So what we're looking at is work function and surface energy for 13 films with (11-20) faces, all calculated with PBEsol in the unnamed plane-wave code.

```
crystal          crystal structure    film  work function (eV)  surface energy (J/m²)
Nb4C3(11-20)                  R-3m   7.8 Å               3.691                   3.49
Zr2S(11-20)              CdI2 type   3.5 Å               3.697                   1.75
ThAl2(11-20)                P6/mmm   8.8 Å               4.128                   1.59
Al2CuAg(11-20)               P-6m2   8.5 Å               4.189                   1.13
TaNb2N3(11-20)               P-6m2   5.9 Å               4.195                   3.24
WMoN2(11-20)                  P3m1   8.7 Å               4.236                   1.53
NbWSi2C4(11-20)               P3m1   6.3 Å               4.298                   2.08
CrTe(11-20)              NiAs type   6.1 Å               4.339                   0.72
LiFeO2(11-20)                 R-3m   5.6 Å               4.394                   1.41
Hg(11-20)                      hcp  11.4 Å               4.614                   0.30
PtTeSe(11-20)                 P3m1   7.8 Å               5.055                   1.00
NiS(11-20)                     R3m  14.1 Å               5.267                   0.81
RuO3(11-20)                 P6_322   4.7 Å               6.527                   0.77
```

If you sort by work function, the surface energy mostly goes down, so a larger work function tends to come with a lower surface energy. Not every crystal fits, though. NbWSi2C4(11-20) has a work function of 4.298 eV against 4.189 eV for Al2CuAg(11-20), but its surface energy, at 2.08 J/m², is higher than the 1.13 J/m² of Al2CuAg(11-20).